## Calculated band gap, volume per atom and density of crystals of space group P4_2/mnm

For 14 crystals of space group P4_2/mnm, the band gap, volume per atom and density listed here come from calculations with r2SCAN, carried out in VASP 6.6.1. Unlike the other columns, the mean atomic mass needs no calculation of this kind, since it comes straight from the formula.

```
crystal,band gap (eV),volume per atom (Å³),density (g/cm³),mean atomic mass (u)
PbBr2,3.0,38.59,5.26,122.3
HfNi4As2,0.0,13.00,10.27,80.4
MgTe,3.1,35.15,3.59,76.0
HfNi4P2,0.0,11.88,9.49,67.9
CdO,0.2,17.21,6.20,64.2
RuO2,0.0,10.43,7.06,44.4
Nb2MoO6,0.0,11.55,6.03,42.0
GaN,2.3,11.96,5.81,41.9
NbO2,0.0,11.77,5.88,41.6
MgSb2O6,2.0,11.19,6.00,40.4
AsO2,0.0,10.87,5.44,35.6
CaC2,2.3,17.30,2.05,21.4
BeS,3.8,15.13,2.25,20.5
Be,0.0,8.01,1.87,9.0
```

- There is a general trend linking the two properties. Crystals whose band gap is larger mostly have a volume per atom that is larger too.
- Not every crystal follows suit. Although MgSb2O6 exceeds HfNi4As2 in band gap, with 2.0 eV against 0.0 eV, its volume per atom of 11.19 Å³ is smaller than that of HfNi4As2, which is 13.00 Å³.
- At one end of the range stands PbBr2, whose volume per atom of 38.59 Å³ is the largest here. At the other end is Be, with 8.01 Å³.